Density of states near the Fermi level, net spin moment per atom and work function for a set of films with (110) faces

The density of states near the Fermi level, net spin moment per atom and work function of 15 films with (110) faces were calculated with LDA in SIESTA 5.4.2, and the results are collected in the following table. Prior to these calculations, all structures were relaxed with PBE.

```
crystal         crystal structure                     film  DOS within 0.2 eV of the Fermi level (states/eV per atom)  net moment per atom (μB)  work function (eV)
Al2CoNi(110)               P4/mmm                    4.1 Å                                                        0.8                      0.00                4.78
Ta2CoMo(110)              Heusler                    4.5 Å                                                        1.3                      0.00                4.31
TiFe2Mo(110)               P4/mmm                    6.3 Å                                                        0.9                      0.11                4.37
Mg7Ni2O9(110)                   –  14 Å, Ni at the surface                                                        0.4                      0.22                5.59
FeCoNi2B2(110)               Fmm2                    7.3 Å                                                        0.9                      0.58                4.66
NiPt(110)                  P4/mmm                    3.8 Å                                                        1.8                      0.61                5.43
CoNi2Cu(110)                 P4mm                    7.1 Å                                                        1.5                      0.73                4.71
FeHgPt2(110)               P4/mmm                    6.1 Å                                                        0.7                      0.95                4.89
CoRh(110)                  P4/mmm                    3.8 Å                                                        2.0                      0.95                4.92
MnAlAu2(110)              Heusler                    4.5 Å                                                        0.5                      1.13                4.72
FeNiPt2(110)               P4/mmm                    3.8 Å                                                        1.5                      1.22                5.40
Fe2NiNO(110)                 I4mm                    5.9 Å                                                        1.0                      1.28                4.58
FeNi(110)                  P4/nmm                    7.0 Å                                                        1.1                      1.69                4.51
MnFeNi2(110)               P4/mmm                    7.4 Å                                                        1.0                      1.94                4.41
Fe2CoPd(110)               P4/mmm                    3.9 Å                                                        0.9                      2.01                4.81
```

Averaged over the 8 crystals that contain iron, the net spin moment per atom is 1.22 μB. For the remaining crystals the mean is 0.52 μB. No clear relation between net spin moment per atom and density of states near the Fermi level is apparent in this table.